**Calculated defect formation energy, gap between filled and empty levels, maximum shift of a host atom and outward shift of the neighbours of point defects in crystals that contain scandium**

Using VASP 6.6.1 and PBEsol, we obtained the defect formation energy, gap between filled and empty levels, maximum shift of a host atom and outward shift of the neighbours of 10 point defects in crystals that contain scandium, listed in the table that follows.

\begin{tabular}{lrrrrrr}
\hline
crystal & crystal structure & defect & defect formation energy (eV) & gap between filled and empty levels (eV) & max. shift of a host atom (Å) & mean outward shift of neighbours (Å) \\
\hline
Sc2GaN3 & P3m1 & Sc vacancy (site 2 of 4), cell of 35 atoms & 10.6 & 0.00 & 0.68 & 0.238 \\
Sc3InN4 & I4/mmm & Sc vacancy (site 1 of 2), cell of 31 atoms & 9.3 & 0.00 & 0.17 & 0.136 \\
Sc2GaIn2N5 & R3m & Sc vacancy (site 1 of 2), cell of 29 atoms & 9.1 & 0.00 & 0.14 & 0.138 \\
Sc2InN3 & C2/m & N vacancy (next to 2 In and 4 Sc), cell of 35 atoms & 2.6 & 0.00 & 0.14 & 0.049 \\
ScAlInN3 & P3m1 & Al-on-In antisite, cell of 24 atoms & -2.5 & 1.53 & 0.12 & -0.118 \\
Y3Sc2InN6 & Pmm2 & N vacancy (site 4 of 6), cell of 23 atoms & 2.4 & 0.00 & 0.12 & 0.045 \\
ScAlN2 & P4/mmm & Sc-on-Al antisite, cell of 32 atoms & -2.1 & 0.45 & 0.09 & 0.075 \\
YSc3In2N6 & Pmm2 & Sc-on-In antisite (site 2 of 2), cell of 24 atoms & -4.6 & 0.80 & 0.09 & -0.059 \\
Sc2AlN3 & P-3m1 & Sc-on-Al antisite, cell of 24 atoms & -1.1 & 0.04 & 0.06 & 0.063 \\
YSc2InN4 & I-4m2 & Y-on-In antisite, cell of 32 atoms & -4.1 & 0.50 & 0.03 & -0.007 \\
\hline
\end{tabular}

Crystals with a larger gap between filled and empty levels mostly show a lower defect formation energy, although not every pair need follow this. The Al-on-In antisite in ScAlInN3 and the Sc-on-In antisite in YSc3In2N6 run against this pattern. The Al-on-In antisite in ScAlInN3 has the larger gap between filled and empty levels (1.53 eV vs. 0.80 eV), and still its defect formation energy, -2.5 eV, is higher than the -4.6 eV found for the Sc-on-In antisite in YSc3In2N6. The mean gap between filled and empty levels is 0.67 eV among the 3 entries that contain aluminium and 0.19 eV among those that do not.

Each defect is neutral, and its energy is defined for atoms exchanged with the pure elements.